Computed formation energy, density and lattice parameter c of crystals of space group C2 that contain sulfur

We calculated the formation energy, density and lattice parameter c of 13 crystals of space group C2 that contain sulfur with PBE, using SIESTA, and the results are collected in the table.

<table>
<tr><th>crystal</th><th>formation energy (eV/atom)</th><th>density (g/cm³)</th><th>c (Å)</th></tr>
<tr><td>Sc4SeS2O3</td><td>-2.60</td><td>3.720</td><td>6.5263</td></tr>
<tr><td>Sc4Se2SO3</td><td>-2.52</td><td>4.077</td><td>6.4609</td></tr>
<tr><td>Li4C2SO5</td><td>-1.64</td><td>2.000</td><td>6.2915</td></tr>
<tr><td>LaTa2AlS8</td><td>-1.11</td><td>4.642</td><td>6.0231</td></tr>
<tr><td>Na4SiCS6</td><td>-0.83</td><td>1.965</td><td>7.9399</td></tr>
<tr><td>Li4SiCS6</td><td>-0.81</td><td>1.863</td><td>7.1990</td></tr>
<tr><td>Si2SnS6</td><td>-0.54</td><td>2.794</td><td>6.9904</td></tr>
<tr><td>SiSn3S8</td><td>-0.38</td><td>3.190</td><td>8.6645</td></tr>
<tr><td>SiGeSn2S8</td><td>-0.38</td><td>3.077</td><td>8.5059</td></tr>
<tr><td>SiGe2SnS8</td><td>-0.36</td><td>2.966</td><td>8.4032</td></tr>
<tr><td>SiGe3S8</td><td>-0.35</td><td>2.828</td><td>8.2537</td></tr>
<tr><td>InAgTeS</td><td>-0.33</td><td>5.232</td><td>8.9141</td></tr>
<tr><td>Cu4SiCS6</td><td>-0.14</td><td>3.670</td><td>7.4997</td></tr>
</table>

There is a tendency here: where the formation energy is higher, the lattice parameter c is mostly larger as well. Cu4SiCS6 does not fit this tendency: its formation energy is higher than that of SiSn3S8 (-0.14 eV/atom against -0.38 eV/atom), yet its lattice parameter c is smaller (7.4997 Å against 8.6645 Å). If we separate out the 3 crystals that contain oxygen, their mean lattice parameter c is 6.4262 Å, against 7.8393 Å for the rest. It should be said that such calculations cannot tell us whether each of these crystals can actually be made. Some are known only on paper.